**The maximum atomic spin moment and density of states near the Fermi level of point defects in crystals that contain cobalt**

The table lists the maximum atomic spin moment and density of states near the Fermi level of 10 point defects in crystals that contain cobalt, calculated with PBEsol in FLEUR MaX-R8.1. The geometries used here come from an earlier relaxation with PBE.

\begin{tabular}{lrrrr}
\hline
crystal & crystal structure & defect & max. spin moment of an atom (μB) & DOS within 0.4 eV of the Fermi level (states/eV per atom) \\
\hline
LiCoO2 & P4/mmm & 25\% F & 2.455 & 0.73 \\
Al2CoPt & P4/mmm & 25\% Pd & 0.796 & 0.43 \\
Co3Rh2Ru & P3m1 & 16.7\% Ni & 1.825 & 1.23 \\
AlCo3Pt2 & P2/m & 25\% Zn & 1.511 & 1.17 \\
Al2CoNi & P4/mmm & 25\% Au & 0.587 & 0.49 \\
Co2B & I4/mcm & 25\% C & 1.029 & 1.04 \\
TaCo2 & cubic Laves & 25\% Mo & 0.340 & 1.54 \\
Ti4Co7Ge6 & Im-3m & 14.3\% Au & 0.572 & 0.78 \\
TaCo6W & P-6m2 & 16.7\% Ni & 0.392 & 0.86 \\
AlCo2Ni & I4/mmm & 20\% Cd & 1.452 & 1.17 \\
\hline
\end{tabular}

Across the table, the maximum atomic spin moment and the density of states near the Fermi level vary without a recognizable connection. TaCo2 with 25% Mo shows the highest density of states near the Fermi level in the table (1.54 states/eV per atom), while Al2CoPt with 25% Pd shows the lowest density of states near the Fermi level (0.43 states/eV per atom).